Calculated surface energy, ionisation energy and minimum direct gap for films that contain sodium

Take 12 films that contain sodium. Their surface energy, ionisation energy and minimum direct gap were worked out with r2SCAN in the unnamed plane-wave code, and that is what the table shows.

```
crystal             crystal structure    film  surface energy (J/m²)  ionisation energy (eV)  minimum direct gap (eV)
NaCoO2(11-20)                    R-3m   8.7 Å                   2.05                    3.65                    0.545
NaLi2Sc3N3Cl3(010)                 Cm  10.0 Å                   1.16                    4.74                    2.807
NaTaO3(11-20)                     R3c   5.5 Å                   1.05                    6.11                    4.481
Na3BiO4(100)                    I-42m  13.1 Å                   0.79                    6.09                    1.181
NaMgF3(001)                      Pnma   5.4 Å                   0.74                    8.17                    6.541
NaSnP(11-20)                   P6_3mc   5.9 Å                   0.58                    4.32                    1.295
NaH(110)                    rock salt   8.5 Å                   0.53                    4.22                    4.196
NaHO(010)                      P2_1/m  15.2 Å                   0.51                    4.20                    3.222
Na3Bi(110)                      Fm-3m  16.1 Å                   0.38                    3.37                    0.163
K2Na3Cl5(100)                  I4/mmm   8.4 Å                   0.27                    6.30                    5.073
NaSb(001)                      P2_1/c  16.4 Å                   0.23                    3.52                    1.079
Na4MgTe2Cl2(100)               I4/mmm  11.8 Å                   0.16                    4.49                    2.571
```

If you run down the column, NaMgF3(001) has the largest minimum direct gap at 6.541 eV, and Na3Bi(110) has the smallest at 0.163 eV. There is a tendency here: where the minimum direct gap is larger, the ionisation energy is usually higher too. Compare NaH(110) with Na3BiO4(100). The minimum direct gap is larger for NaH(110) (4.196 eV against 1.181 eV), but the ionisation energy of NaH(110) is lower (4.22 eV against 6.09 eV). Likewise, if you compare NaHO(010) with NaSnP(11-20), you find that the minimum direct gap of NaHO(010) is larger, at 3.222 eV versus 1.295 eV, but the ionisation energy of NaHO(010) (4.20 eV) is lower than that of NaSnP(11-20) (4.32 eV).